Below are 15 films with (11-20) faces with their work function and density of states near the Fermi level, calculated with PBEsol using SIESTA 5.4.2. Before the calculations, each structure was relaxed with PBE.

```
crystal           crystal structure    film  work function (eV)  DOS within 0.2 eV of the Fermi level (states/eV per atom)
HfSi(11-20)               NiAs type  13.1 Å                4.13                                                        0.4
Ti3WC4(11-20)                  R-3m   6.1 Å                3.70                                                        0.4
Mg2Sn2As3(11-20)                R3m  10.1 Å                4.16                                                        0.2
Ru(11-20)                       hcp   4.1 Å                4.21                                                        1.5
Si5C(11-20)                    P3m1   7.2 Å                4.77                                                        0.2
AlCoAg(11-20)                  P3m1   7.0 Å                4.12                                                        0.8
NiPd(11-20)                    R-3m   8.1 Å                4.50                                                        1.8
CoCu(11-20)                 WC type   6.2 Å                4.23                                                        1.2
CoNiRu(11-20)                  P3m1   3.9 Å                4.18                                                        1.7
Re(11-20)                       hcp   5.5 Å                4.22                                                        1.0
Zr(11-20)                       hcp   8.1 Å                2.51                                                        1.1
Li2ZnSi3(11-20)                P3m1   8.1 Å                3.96                                                        0.3
Al3Cu(11-20)                   R-3m   4.3 Å                4.25                                                        0.4
MoSiC2(11-20)                   R3m   9.3 Å                4.51                                                        0.5
CoNiAs2(11-20)                P-3m1   5.4 Å                4.78                                                        0.8
```

The 3 crystals that contain nickel have a mean density of states near the Fermi level of 1.4 states/eV per atom, the rest one of 0.7 states/eV per atom. There is no obvious link between the density of states near the Fermi level and the work function here.